### Crystals of space group P-4m2 that contain arsenic: calculated band gaps

The table below lists the band gaps of 9 crystals of space group P-4m2 that contain arsenic, calculated with LDA in FLEUR MaX-R8.1. All geometries come from an earlier relaxation with r2SCAN. No calculation is behind the mean atomic mass. It is fixed by the formula.

| crystal | mean atomic mass (u) | band gap (eV) |
|---|---|---|
| B2AsP | 31.9 | 0.942 |
| Al2AsP | 40.0 | 1.137 |
| B2SbAs | 54.6 | 0.801 |
| Ga2AsP | 61.3 | 0.872 |
| GaAlAs2 | 61.6 | 0.872 |
| AlInAs2 | 72.9 | 0.468 |
| AlSbAs2 | 74.6 | 0.000 |
| In2AsP | 83.9 | 0.000 |
| Ga2BiAs | 105.8 | 0.000 |

Band gap and mean atomic mass tend to move in opposite directions here, with some exceptions. Compare GaAlAs2 with B2SbAs. The band gap of GaAlAs2 is larger (0.872 eV against 0.801 eV), yet its mean atomic mass (61.6 u) is higher than that of B2SbAs (54.6 u). Each step in B2AsP 0.942 eV, Al2AsP 1.137 eV, Ga2AsP 0.872 eV, In2AsP 0.000 eV swaps one element for a heavier member of the same group, and band gap follows no single direction.